**Computed densities for a set of crystals of two elements**

The table lists 10 crystals of two elements with their densities, calculated with PW91 in VASP 6.6.1. The column of mean atomic mass was obtained from the formula alone.

```
crystal    structure  mean atomic mass (u)  density (g/cm³)
MgF2        fluorite                 20.77              3.4
ScB2          P6/mmm                 22.19              3.7
GaF3            R-3c                 31.68              4.2
AlNi            Pnma                 42.84              5.8
Co4N           Pm-3m                 49.95              8.0
SnS2        fluorite                 60.94              4.4
TiSe       CsCl type                 63.42              6.4
InAs       rock salt                 94.87              6.6
GeSn            Pmma                 95.67              5.3
TaGe     zinc blende                126.79              8.4
```

Density: maximum for TaGe (8.4 g/cm³), minimum for MgF2 (3.4 g/cm³). A higher mean atomic mass tends to go with a higher density, though not in every case. Against the tendency, the density of GeSn is lower than that of Co4N (5.3 g/cm³ against 8.0 g/cm³), although GeSn has the higher mean atomic mass (95.67 u against 49.95 u). Although the atoms of GeSn are heavier on average than those of Co4N, its density is lower. The volume per atom is 30.0 Å³ for GeSn and 10.3 Å³ for Co4N, and since density is mean atomic mass over volume per atom, the larger volume explains the result.